### Crystals that contain bismuth: Young's modulus, mean nearest-neighbour distance, longitudinal speed of sound and transverse speed of sound

Here is a table of 12 crystals that contain bismuth with their Young's modulus, mean nearest-neighbour distance, longitudinal speed of sound and transverse speed of sound, all calculated with PET-OMat-S in UPET.

```
crystal       structure  Young's modulus (GPa)  mean nearest-neighbour distance (Å)  longitudinal speed of sound (km/s)  transverse speed of sound (km/s)
AlGa3BiAs3           Pm                     79                                2.525                               4.188                             2.438
Ca4Bi2O          I4/mmm                     71                                2.728                               3.972                             2.341
NbVBi2O8          I-4m2                     90                                1.911                               5.056                             2.318
Cr2BiSb           P-6m2                     94                                2.778                               3.764                             2.106
NbInBi               Cc                     98                                2.916                               3.644                             1.995
IrBi3              Im-3                     96                                2.752                               3.307                             1.801
Na2BiSbTe4         C2/m                     38                                3.160                               2.896                             1.634
KBi2        cubic Laves                     31                                3.588                               2.586                             1.312
GaCu2BiSe4          I-4                     27                                2.500                               3.353                             1.277
ZnBiS              Pnma                     24                                2.532                               2.420                             1.212
K2Pb3Bi            R-3m                     22                                3.521                               2.336                             1.103
K2PbBi3            R-3m                     20                                3.564                               2.278                             1.023
```

At the top end of the transverse speed of sound column sits AlGa3BiAs3 with 2.438 km/s. At the bottom end sits K2PbBi3 with 1.023 km/s. On the whole, the transverse speed of sound rises along with the longitudinal speed of sound: where the longitudinal speed of sound is higher, the transverse speed of sound is usually higher too. GaCu2BiSe4 and Na2BiSbTe4 are a case where the trend breaks. Although GaCu2BiSe4 has the higher longitudinal speed of sound, at 3.353 km/s versus 2.896 km/s, its transverse speed of sound is lower, at 1.277 km/s versus 1.634 km/s.